Computed surface energy, ionisation energy and mean nearest-neighbour distance for films that contain oxygen

This table brings together 7 films that contain oxygen and their surface energy, ionisation energy and mean nearest-neighbour distance. The numbers come from PBE+D4 calculations run in CP2K 2026.2.

```
crystal       crystal structure    film  surface energy (J/m²)  ionisation energy (eV)  mean nearest-neighbour distance (Å)
SiO2(001)                rutile   5.4 Å                   1.45                     8.2                                1.680
KBrO3(11-20)                R3m   8.9 Å                   0.24                     6.5                                1.930
CaSO4(110)                F-43m   6.0 Å                   0.21                     7.4                                1.621
Bi2TeO2(101)             I4/mmm   7.7 Å                   0.72                     4.2                                2.395
MgO(11-20)             P6_3/mmc   5.2 Å                   1.33                     5.1                                2.001
Al2O3(0001)                R-3c   4.3 Å                   2.18                     5.5                                1.742
Bi2SeO2(101)             I4/mmm  11.2 Å                   0.71                     4.6                                2.381
```

The ionisation energy and the mean nearest-neighbour distance mostly pull in opposite directions here: a higher ionisation energy usually comes with a smaller mean nearest-neighbour distance. SiO2(001) goes against this: its ionisation energy is higher than that of CaSO4(110) (8.2 eV against 7.4 eV), yet its mean nearest-neighbour distance is larger (1.680 Å against 1.621 Å). Looking down the ionisation energy column, the largest value belongs to SiO2(001) (8.2 eV) and the smallest to Bi2TeO2(101) (4.2 eV).